The following table summarises the density of states near the Fermi level, maximum shift of a host atom, defect formation energy and outward shift of the neighbours of 9 point defects in crystals that contain niobium, each calculated with r2SCAN+D3(BJ) as implemented in the unnamed plane-wave code.

```
crystal     crystal structure                                              defect  DOS within 0.4 eV of the Fermi level (states/eV per atom)  max. shift of a host atom (Å)  defect formation energy (eV)  mean outward shift of neighbours (Å)
NbCuPd6                P4/mmm                 Cu-on-Nb antisite, cell of 32 atoms                                                       0.83                            0.0                         2.114                                   0.0
Nb3Ag                    P2/m                        Ag vacancy, cell of 31 atoms                                                       0.83                            0.2                         2.539                                   0.0
Nb10Si6C                P-31m          Nb vacancy (site 2 of 3), cell of 33 atoms                                                       0.43                            0.1                         2.061                                  -0.1
Nb3CN2                  P-6m2                         C vacancy, cell of 23 atoms                                                       0.29                            0.0                         2.154                                   0.0
Nb3AlC2              P6_3/mmc          Nb vacancy (3-fold site), cell of 47 atoms                                                       0.28                            0.1                         4.152                                   0.0
Nb2W2Se3S5               P3m1    S-on-Se antisite (site 2 of 3), cell of 48 atoms                                                       0.34                            0.1                        -0.598                                  -0.1
Nb2WCN2                  P3m1  Nb vacancy (next to 3 C and 3 N), cell of 23 atoms                                                       0.19                            0.1                         4.611                                   0.1
NbWMo2S8                   Cm           S vacancy (site 1 of 8), cell of 23 atoms                                                       0.27                            0.0                         3.734                                   0.0
Zr2HfNbTe8               C2/m          Te vacancy (site 2 of 4), cell of 23 atoms                                                       0.39                            0.6                         2.915                                   0.4
```

Looking down the table, one sees that the density of states near the Fermi level mostly runs opposite to the defect formation energy: crystals with a higher defect formation energy usually have a lower density of states near the Fermi level. The Ag vacancy in Nb3Ag is an exception to this trend: its defect formation energy is higher than that of the S-on-Se antisite in Nb2W2Se3S5 (2.539 eV against -0.598 eV), yet its density of states near the Fermi level is higher (0.83 states/eV per atom against 0.34 states/eV per atom).

The defect formation energy hardly distinguishes the Cu-on-Nb antisite in NbCuPd6 (2.114 eV) from the C vacancy in Nb3CN2 (2.154 eV), but the density of states near the Fermi level does: 0.83 states/eV per atom against 0.29 states/eV per atom. The 3 crystals that contain tungsten have a mean density of states near the Fermi level of 0.27 states/eV per atom, compared with 0.51 states/eV per atom for the remaining crystals.

Each defect is neutral, and its energy is computed for atoms exchanged with the pure elements.